Table 1 lists the lattice parameter a, density and formation energy of 7 crystals of space group Pm-3n, calculated at the PW91 level with VASP. The mean atomic mass is not a calculated quantity but follows directly from the chemical formula.

| crystal | a (Å) | density (g/cm³) | mean atomic mass (u) | formation energy (eV/atom) |
|---|---|---|---|---|
| V3Co | 4.648 | 7.00 | 53 | -0.2089 |
| V3Si | 4.705 | 5.77 | 45 | -0.4473 |
| V3Au | 4.874 | 10.03 | 87 | -0.0532 |
| V3Sb | 4.936 | 7.58 | 69 | -0.2027 |
| Nb3Ir | 5.188 | 11.20 | 118 | -0.4130 |
| Nb3Al | 5.195 | 7.24 | 76 | -0.1888 |
| Nb3In | 5.326 | 8.65 | 98 | 0.0229 |

There is a clear tendency for the mean atomic mass to be higher in crystals whose density is higher. One departure from this trend involves V3Au and Nb3In: although the density of V3Au is higher (10.03 g/cm³ versus 8.65 g/cm³), its mean atomic mass, 87 u, is lower than that of Nb3In, 98 u.

In the comparison between Nb3In and V3Au, the heavier atoms of Nb3In are more than offset by the room they take up: 18.881 Å³ per atom against 14.476 Å³. Density being mean atomic mass divided by volume per atom, Nb3In is the less dense crystal. The density ranges from 5.77 g/cm³ for V3Si to 11.20 g/cm³ for Nb3Ir.

As is usual for PW91, the volumes slightly exceed measured values, which makes the densities slightly too low.